Calculated electron affinity, mean nearest-neighbour distance, ionisation energy and surface energy of films with (0001) faces

We calculated the electron affinity, mean nearest-neighbour distance, ionisation energy and surface energy of 12 films with (0001) faces with PBE. The runs were done in VASP 6.6.1. The table shows the results.

\begin{tabular}{lrrrrrr}
\hline
crystal & crystal structure & film & electron affinity (eV) & mean nearest-neighbour distance (Å) & ionisation energy (eV) & surface energy (J/m²) \\
\hline
K3P(0001) & P6\_3/mmc & 5.1 Å & 1.832 & 3.424 & 2.082 & 0.2 \\
Na3P(0001) & P6\_3/mmc & 17.5 Å & 2.207 & 2.898 & 2.654 & 0.3 \\
SrCd2As2(0001) & P-3m1 & 7.3 Å & 4.081 & 2.793 & 4.202 & 0.4 \\
GdCl3(0001) & P6\_3/m & 8.1 Å & 5.500 & 2.713 & 7.184 & 0.3 \\
Li3Sb(0001) & P6\_3/mmc & 8.3 Å & 2.030 & 2.662 & 3.136 & 0.4 \\
Lu2O3(0001) & P-3m1 & 11.5 Å & 2.755 & 2.222 & 6.617 & 0.7 \\
MgO(0001) & P6\_3/mmc & 6.3 Å & 2.278 & 2.031 & 5.547 & 0.8 \\
LiTaO3(0001) & R-3 & 14.5 Å & 2.294 & 1.961 & 6.712 & 0.2 \\
Ga2O3(0001) & R-3c & 4.5 Å & 3.961 & 1.845 & 6.180 & 1.0 \\
MgSiO3(0001) & R-3 & 18.3 Å & 1.050 & 1.826 & 5.139 & 1.0 \\
Si3N4(0001) & P6\_3/m & 7.3 Å & 3.908 & 1.686 & 5.764 & 2.7 \\
SiO2(0001) & P3\_121 & 12.9 Å & 4.694 & 1.607 & 8.366 & 2.2 \\
\hline
\end{tabular}

The electron affinity and the ionisation energy tend to rise together. A larger electron affinity mostly goes with a higher ionisation energy. SrCd2As2(0001) is an exception. Its electron affinity is larger than that of LiTaO3(0001) (4.081 eV against 2.294 eV). But its ionisation energy is lower: 4.202 eV against 6.712 eV.